# How crystals that contain nitrogen compare in bulk modulus and Poisson's ratio

The bulk modulus and Poisson's ratio shown for these 19 crystals that contain nitrogen are calculated values, obtained with PET-OMat-S in UPET.

| crystal | structure | bulk modulus (GPa) | Poisson's ratio |
|---|---|---|---|
| Al4AsP2N | Pm | 86 | 0.272 |
| Hf3Ge3N8 | C2 | 121 | 0.350 |
| Ga2In3N5 | Cm | 134 | 0.274 |
| YAlInN3 | P3m1 | 171 | 0.295 |
| YSc3AlN5 | R3m | 191 | 0.231 |
| Ti2PN | R-3m | 191 | 0.271 |
| Sc3AlInN5 | C2/m | 198 | 0.239 |
| Sc2AlGaN4 | R3m | 203 | 0.247 |
| RuWN2 | Cc | 217 | 0.332 |
| ZrCr2MoN4 | P3m1 | 231 | 0.231 |
| Zr2Hf3C4N | Cm | 233 | 0.206 |
| ZrHfCN | P4/mmm | 238 | 0.216 |
| Zr2Ti2VN5 | Imm2 | 241 | 0.297 |
| ZrHfTi3MoN6 | Cm | 255 | 0.279 |
| NbCrRu4N6 | P-3m1 | 279 | 0.383 |
| Nb2CrWN2 | P4mm | 285 | 0.289 |
| TaNb2V3N6 | P-6 | 297 | 0.277 |
| NbVCN | Pmm2 | 306 | 0.249 |
| TaNbN2 | Fdd2 | 332 | 0.228 |

No clear link between bulk modulus and Poisson's ratio emerges from these rows. The 5 crystals that contain niobium have a mean bulk modulus of 300 GPa, against 194 GPa for the rest. Of all the crystals listed, TaNbN2 has the highest bulk modulus (332 GPa) and Al4AsP2N the lowest bulk modulus (86 GPa). The bulk modulus of ZrHfCN is 238 GPa, almost that of Zr2Ti2VN5, 241 GPa. Their Poisson's ratios, 0.216 and 0.297, are clearly apart.